## Band gap and formation energy for a set of crystals of space group P-1 that contain nitrogen

This table collects calculated band gap and formation energy for 8 crystals of space group P-1 that contain nitrogen. The calculations were carried out in VASP with rVV10. Unlike the other columns, the mean atomic mass comes straight from the formula rather than from the calculations.

```
crystal,band gap (eV),mean atomic mass (u),formation energy (eV/atom)
Te3C4N5,0.00,41.7,0.4995
C4S3N5,0.00,17.9,0.2563
Se3C4N5,0.00,29.6,0.4422
FeC2S2N2,0.33,24.6,0.0505
PbH22C16Br6N2F2,0.77,19.7,-0.3530
C8NCl4,1.09,19.4,0.0166
SnH22C16Br6N2F2,1.72,17.9,-0.3750
SiH22C16Br6N2F2,2.02,16.1,-0.3629
```

In most cases a higher formation energy goes with a smaller band gap. C8NCl4 goes against this. Its formation energy is higher than that of PbH22C16Br6N2F2 (0.0166 eV/atom against −0.3530 eV/atom), yet its band gap is larger (1.09 eV against 0.77 eV). Averaged over the 3 crystals that contain bromine, the band gap is 1.50 eV, compared with 0.28 eV for the rest.